## Calculated density, volume per atom and c-axis lattice thermal conductivity at 300 K of crystals of two elements

For 6 crystals of two elements, we collect here the density, volume per atom and c-axis lattice thermal conductivity at 300 K as calculated with PET-OMat-S+D3(BJ) using UPET.

```
crystal,density (g/cm³),volume per atom (Å³),c-axis lattice thermal conductivity at 300 K (W/(m K))
MoN2 (P6_3/mmc),7.3,9.4,149.50
GeO2 (rutile),6.0,9.6,50.47
AlN (R3m),3.3,10.4,176.83
TiO2 (I4_1/amd),3.8,11.5,5.09
WS2 (P6_3/mmc),7.8,17.6,3.05
CdS (P6_3mc),4.8,25.2,9.57
```

Looking down the table, the crystals with a larger volume per atom mostly show a lower c-axis lattice thermal conductivity at 300 K. Still, there are departures from the trend, such as AlN and MoN2. Here AlN has the larger volume per atom, at 10.4 Å³ against 9.4 Å³, while its c-axis lattice thermal conductivity at 300 K is higher, at 176.83 W/(m K) against 149.50 W/(m K). Among these crystals, CdS has the largest volume per atom at 25.2 Å³, while MoN2 has the smallest at 9.4 Å³.